Listed are 10 crystals of space group P4/mmm that contain nitrogen with their Fermi velocities, as calculated with LAK in VASP. Structural relaxation preceded the calculations and was done with PBEsol. The mean atomic mass follows directly from the composition and is not a result of the calculations.

```json
[
  {"crystal": "ZrHfN2", "mean Fermi velocity (×10⁵ m/s)": 10.38, "mean atomic mass (u)": 74.4},
  {"crystal": "HfTaN2", "mean Fermi velocity (×10⁵ m/s)": 9.97, "mean atomic mass (u)": 96.9},
  {"crystal": "Zr2CN", "mean Fermi velocity (×10⁵ m/s)": 8.83, "mean atomic mass (u)": 52.1},
  {"crystal": "Nb2CN", "mean Fermi velocity (×10⁵ m/s)": 8.64, "mean atomic mass (u)": 53.0},
  {"crystal": "ZrNbN2", "mean Fermi velocity (×10⁵ m/s)": 8.32, "mean atomic mass (u)": 53.0},
  {"crystal": "ZrWN2", "mean Fermi velocity (×10⁵ m/s)": 6.22, "mean atomic mass (u)": 75.8},
  {"crystal": "HfVN2", "mean Fermi velocity (×10⁵ m/s)": 6.03, "mean atomic mass (u)": 64.4},
  {"crystal": "TiMoN2", "mean Fermi velocity (×10⁵ m/s)": 5.44, "mean atomic mass (u)": 43.0},
  {"crystal": "VCrCN", "mean Fermi velocity (×10⁵ m/s)": 4.43, "mean atomic mass (u)": 32.2},
  {"crystal": "Na2AgN", "mean Fermi velocity (×10⁵ m/s)": 2.18, "mean atomic mass (u)": 42.0}
]
```

A higher mean atomic mass tends to go with a higher Fermi velocity. The tendency does not hold for ZrWN2 and Zr2CN: the mean atomic mass of ZrWN2 is higher (75.8 u against 52.1 u), while its Fermi velocity is lower (6.22 ×10⁵ m/s against 8.83 ×10⁵ m/s). The Fermi velocity averages 8.79 ×10⁵ m/s among the 3 crystals that contain hafnium and 6.29 ×10⁵ m/s among the rest. The Fermi velocity ranges from 2.18 ×10⁵ m/s for Na2AgN to 10.38 ×10⁵ m/s for ZrHfN2. The mean atomic mass of ZrHfN2 (74.4 u) is close to that of ZrWN2 (75.8 u), while the Fermi velocity is 10.38 ×10⁵ m/s and 6.22 ×10⁵ m/s respectively.